## Crystals that contain nitrogen and their longitudinal speed of sound, elastic constant C11 and elastic constant C12

We calculated the longitudinal speed of sound, elastic constant C11 and elastic constant C12 of 8 crystals that contain nitrogen with rev-vdW-DF2 in CP2K. The results are collected in the table below.

```
crystal	longitudinal speed of sound (km/s)	C11 (GPa)	C12 (GPa)
InBSbN (P3m1)	4.802	155.3	60.05
Au3N (ReO3 type)	3.224	180.7	69.51
GaN (zinc blende)	7.220	251.9	133.54
SrZrN2 (R-3m)	7.217	309.9	77.97
WN (wurtzite)	5.390	367.4	247.31
HfTiN2 (P4/mmm)	7.165	504.8	203.46
TiNbCN (P4/mmm)	9.160	540.9	209.06
BN (zinc blende)	15.908	774.9	168.40
```

The table shows a tendency for the elastic constant C11 to increase with the longitudinal speed of sound. Some crystals do not fit this tendency. GaN and WN do not follow this tendency. GaN has the higher longitudinal speed of sound (7.220 km/s against 5.390 km/s), but its elastic constant C11 is lower (251.9 GPa against 367.4 GPa).